Listed here are 6 films that contain bismuth together with their electron affinity, band gap and ionisation energy. The calculations used r2SCAN as implemented in VASP. Before these calculations, all structures had been relaxed with PBEsol.

\begin{tabular}{lrrrrr}
\hline
crystal & crystal structure & film & electron affinity (eV) & band gap (eV) & ionisation energy (eV) \\
\hline
AlBiO3(11-20) & R3c & 8.0 Å & 3.438 & 2.4 & 5.89 \\
NaBiS2(11-20) & R-3m & 16.1 Å & 3.098 & 1.9 & 4.96 \\
Bi2SeO2(101) & I4/mmm & 11.1 Å & 2.992 & 1.8 & 4.74 \\
CaMg2Bi2(0001) & P-3m1 & 7.6 Å & 2.762 & 1.3 & 4.01 \\
ZnSnBi2(11-20) & R3m & 4.6 Å & 4.103 & 0.4 & 4.54 \\
BaLiBi(11-20) & P-6m2 & 9.7 Å & 2.396 & 0.4 & 2.79 \\
\hline
\end{tabular}

On the whole, ionisation energy follows band gap: where the band gap is larger, the ionisation energy tends to be higher. CaMg2Bi2(0001) and ZnSnBi2(11-20) go against this: CaMg2Bi2(0001) has the larger band gap of the two (1.3 eV against 0.4 eV), yet its ionisation energy is lower, 4.01 eV against 4.54 eV.